**Values of elastic constant C12 and Poisson's ratio for crystals of space group Pm-3m**

The table below lists the elastic constant C12 and Poisson's ratio of 6 crystals of space group Pm-3m, calculated with vdW-DF-cx in SIESTA 5.4.2.

| crystal | C12 (GPa) | Poisson's ratio |
|---|---|---|
| S | 67 | 0.41 |
| Si | 40 | 0.36 |
| Ca3PbO | 29 | 0.16 |
| Ba3PbO | 23 | 0.22 |
| Sr3PbO | 23 | 0.17 |
| Sn | 18 | 0.37 |

- For the crystals listed, the elastic constant C12 varies without any clear dependence on the Poisson's ratio.
- A mean Poisson's ratio of 0.18 is found for the 3 crystals that contain lead, against 0.38 for all others in the table.
- Values of the Poisson's ratio extend from 0.41 in the case of S to 0.16 in the case of Ca3PbO.
- In the series Ca3PbO 0.16, Sr3PbO 0.17, Ba3PbO 0.22, where one element is replaced by the next one down in the same group, the Poisson's ratio rises at each step.